# The formation energy, volume per atom and density of crystals of three elements

This table brings together 10 crystals of three elements and reports their formation energy, volume per atom and density, which we compute with rev-vdW-DF2 in VASP. We derive the mean atomic mass from the formula rather than from the calculations.

| crystal | mean atomic mass (u) | formation energy (eV/atom) | volume per atom (Å³) | density (g/cm³) |
|---|---|---|---|---|
| WMo3O12 (Amm2) | 41.48 | -2.10 | 12.725 | 5.41 |
| Ge2SO (P-4m2) | 48.33 | -0.39 | 18.104 | 4.43 |
| Ni2SeS (P3m1) | 57.10 | -0.30 | 16.616 | 5.71 |
| RhSBr (Pmmn) | 71.62 | -0.62 | 21.896 | 5.43 |
| Ta2VN3 (R32) | 75.81 | -1.33 | 10.146 | 12.41 |
| CaTl2C2 (P-3m1) | 94.57 | 0.92 | 17.966 | 8.74 |
| Pd2TeSe3 (Pc) | 96.23 | -0.27 | 21.245 | 7.52 |
| Sb4BrN (P3m1) | 96.83 | 0.17 | 25.105 | 6.40 |
| MoTeSe (Cm) | 100.84 | -0.45 | 22.939 | 7.30 |
| Hf2NbTe6 (P-31c) | 135.05 | -0.66 | 28.325 | 7.92 |

As a rule, the crystals with the higher mean atomic mass also show the larger volume per atom. Compare Ta2VN3 with Ge2SO: the mean atomic mass of Ta2VN3, 75.81 u, exceeds that of Ge2SO, 48.33 u, yet the volume per atom of Ta2VN3, 10.146 Å³, is smaller than the 18.104 Å³ of Ge2SO. The 3 crystals that contain tellurium have a mean volume per atom of 24.170 Å³, the others one of 17.508 Å³. Ta2VN3 has the smallest volume per atom of the set and Hf2NbTe6 the largest, with 10.146 Å³ and 28.325 Å³.